## Calculated densities of states near the Fermi level of crystals of space group Amm2

For 7 crystals of space group Amm2 we tabulate the densities of states near the Fermi level. These are computed results, obtained with PBEsol using VASP. The crystal structures had been relaxed beforehand with a different method, PBE. The column of mean atomic masses needs no calculation, since it comes straight from the formula.

| crystal | DOS within 0.2 eV of the Fermi level (states/eV per atom) | mean atomic mass (u) |
|---|---|---|
| TiNbAl4 | 0.641 | 41.5 |
| Ta3Nb3Si4 | 0.636 | 93.4 |
| TiAl2CoAg2 | 0.613 | 62.8 |
| TiAl2CoCu2 | 0.541 | 48.0 |
| ZrHf3As3C | 0.379 | 107.9 |
| MgCuSn2H6 | 0.130 | 33.1 |
| WGeO5 | 0.125 | 48.1 |

- The highest density of states near the Fermi level in the table belongs to TiNbAl4, at 0.641 states/eV per atom, and the lowest to WGeO5, at 0.125 states/eV per atom.
- The density of states near the Fermi level and the mean atomic mass show no obvious connection across these crystals.
- If we separate out the 3 crystals that contain titanium, their mean density of states near the Fermi level comes to 0.598 states/eV per atom, compared with 0.318 states/eV per atom for the rest.

These results do not tell us which of the crystals can be made. Some of them exist only on paper.